## A survey of crystals that contain yttrium: computed maximum zone-centre phonon frequency without LO shift, elastic constant C33, Poisson's ratio and minimum optical phonon frequency

Calculations with UPET 0.3.1 at the PET-MAD-S 1.6+D3(BJ) level supply the maximum zone-centre phonon frequency without LO shift, elastic constant C33, Poisson's ratio and minimum optical phonon frequency of the 10 crystals that contain yttrium assembled in the table.

| crystal | structure | max. phonon at Γ, no LO shift (cm⁻¹) | C33 (GPa) | Poisson's ratio | min. optical phonon at Γ (cm⁻¹) |
|---|---|---|---|---|---|
| YSc2N3 | P-3m1 | 644.93 | 391 | 0.169 | 152.36 |
| YInN2 | R3m | 571.48 | 204 | 0.364 | 82.29 |
| Y5AlP6 | P-6m2 | 383.41 | 168 | 0.388 | 43.40 |
| YSc4N5 | I4/mmm | 644.33 | 401 | 0.167 | 137.85 |
| YScN2 | P4/nmm | 623.49 | 352 | 0.166 | 136.25 |
| YSc4N5 | I4/m | 574.93 | 396 | 0.170 | 211.73 |
| YIn2N3 | P-3m1 | 581.53 | 330 | 0.257 | 106.51 |
| Y2Sc3Al2N7 | R3m | 712.96 | 447 | 0.205 | 90.16 |
| YAgSe2 | P3m1 | 214.82 | 82 | 0.394 | 59.16 |
| Y5AlAs6 | P-6m2 | 256.70 | 161 | 0.381 | 35.76 |

Of the crystals in the table, Y2Sc3Al2N7 has the highest elastic constant C33, at 447 GPa, while YAgSe2 has the lowest, at 82 GPa. In most of these crystals a higher elastic constant C33 is matched by a higher maximum zone-centre phonon frequency without LO shift, although this holds as a tendency rather than a rule. A counterexample is provided by YSc4N5 (I4/m), whose elastic constant C33 is higher than that of YScN2 (396 GPa against 352 GPa) while its maximum zone-centre phonon frequency without LO shift is lower (574.93 cm⁻¹ against 623.49 cm⁻¹). For the 7 crystals that contain nitrogen, the mean elastic constant C33 comes to 360 GPa, and for the remaining crystals to 137 GPa.